**Crystals that contain oxygen: calculated formation energy, mean nearest-neighbour distance and maximum atomic spin moment**

For 9 crystals that contain oxygen, the formation energy, mean nearest-neighbour distance and maximum atomic spin moment given below were calculated with PBE using the unnamed plane-wave code. The mean atomic mass was obtained from the chemical formula rather than from the calculations.

| crystal | structure | formation energy (eV/atom) | mean nearest-neighbour distance (Å) | mean atomic mass (u) | max. spin moment of an atom (μB) |
|---|---|---|---|---|---|
| Gd3Sc4InO12 | P3m1 | -3.10 | 2.2092 | 47.9 | 6.74 |
| La4MnS6O | P6_3mc | -2.13 | 2.5172 | 68.2 | 4.05 |
| Ti2CoNiO6 | R3 | -2.07 | 1.9157 | 30.9 | 2.42 |
| BaSrRuSnO6 | I-4 | -1.91 | 2.1548 | 54.1 | 1.07 |
| Sr2RuPbO6 | I4/m | -1.73 | 2.1286 | 58.0 | 1.33 |
| DyGaO3 | R3c | -2.53 | 2.0251 | 56.0 | 4.83 |
| Ni2O3 | R-3c | -0.76 | 1.9297 | 33.1 | 0.40 |
| Zn5CoO6 | Cm | -1.28 | 1.9932 | 40.2 | 2.36 |
| Mn2GeO4 | spinel | -1.44 | 1.9253 | 35.2 | 4.09 |

Crystals with a larger maximum atomic spin moment mostly have a lower formation energy. Zn5CoO6 and BaSrRuSnO6 go against this tendency: Zn5CoO6 has the larger maximum atomic spin moment (2.36 μB against 1.07 μB), yet its formation energy, -1.28 eV/atom, is higher than that of BaSrRuSnO6, -1.91 eV/atom. Gd3Sc4InO12 has the largest maximum atomic spin moment in the table, 6.74 μB, and Ni2O3 the smallest, 0.40 μB.